The entropy at 298 K and Poisson's ratio of crystals that contain yttrium

Here we collect calculated values of the entropy at 298 K and Poisson's ratio for 10 crystals that contain yttrium. Every value comes from PET-OMAD-S calculations run in UPET.

\begin{tabular}{lrrr}
\hline
crystal & structure & entropy at 298 K (J/(K·mol of atoms)) & Poisson's ratio \\
\hline
YAg & CsCl type & 45.8 & 0.32 \\
YAgSb2 & P4/nmm & 42.9 & 0.29 \\
YCo2B2 & I4/mmm & 19.5 & 0.21 \\
YPO4 & I4\_1/amd & 15.8 & 0.30 \\
YScAlN3 & P3m1 & 16.8 & 0.25 \\
YZrB4 & Pmmm & 13.5 & 0.14 \\
Y2CdHg & P4/mmm & 47.8 & 0.32 \\
YCu & CsCl type & 42.5 & 0.30 \\
Y3MgTl2 & P-3m1 & 43.9 & 0.30 \\
YPd3 & Cu3Au type & 38.2 & 0.32 \\
\hline
\end{tabular}

As a general trend, a crystal with a higher entropy at 298 K tends to have a higher Poisson's ratio too. The trend does not hold for Y3MgTl2 and YPd3. Although the entropy at 298 K of Y3MgTl2 is higher (43.9 J/(K·mol of atoms) against 38.2 J/(K·mol of atoms)), its Poisson's ratio of 0.30 is lower than the 0.32 of YPd3. A further exception is YAgSb2, which has a higher entropy at 298 K than YPO4 (42.9 J/(K·mol of atoms) compared with 15.8 J/(K·mol of atoms)) but a lower Poisson's ratio (0.29 compared with 0.30).